# Calculated band gaps of crystals that contain lead

We calculated the band gaps of 8 crystals that contain lead with RPBE, using PySCF, and list them in the following table. Lattice parameters and atomic positions were fixed at the values from a PBE relaxation. Unlike the calculated columns, the mean atomic mass comes from the formula.

| crystal | band gap (eV) | mean atomic mass (u) |
|---|---|---|
| SiPb (rock salt) | 0.00 | 117.6 |
| SiPb (I-4m2) | 0.00 | 117.6 |
| CdPbSeS (P4/mmm) | 0.00 | 107.7 |
| CdPbTeS (R3m) | 0.31 | 119.8 |
| PbTiO3 (cubic perovskite) | 1.68 | 60.6 |
| TiSnPb2O6 (I4mm) | 2.10 | 67.7 |
| PbBrCl (P4/nmm) | 2.82 | 107.5 |
| BaZr2PbO6 (Amm2) | 3.42 | 62.3 |

The mean atomic mass of CdPbSeS (107.7 u) is close to that of PbBrCl (107.5 u), yet their band gap values differ clearly (0.00 eV and 2.82 eV). Across the table, a higher mean atomic mass generally occurs with a smaller band gap. Compared with CdPbSeS, CdPbTeS has a higher mean atomic mass (119.8 u versus 107.7 u) and yet a larger band gap (0.31 eV versus 0.00 eV). A mean band gap of 2.40 eV holds for the 3 crystals that contain oxygen, compared with 0.63 eV for the remaining ones. Band gaps from RPBE are typically underestimated relative to measurement.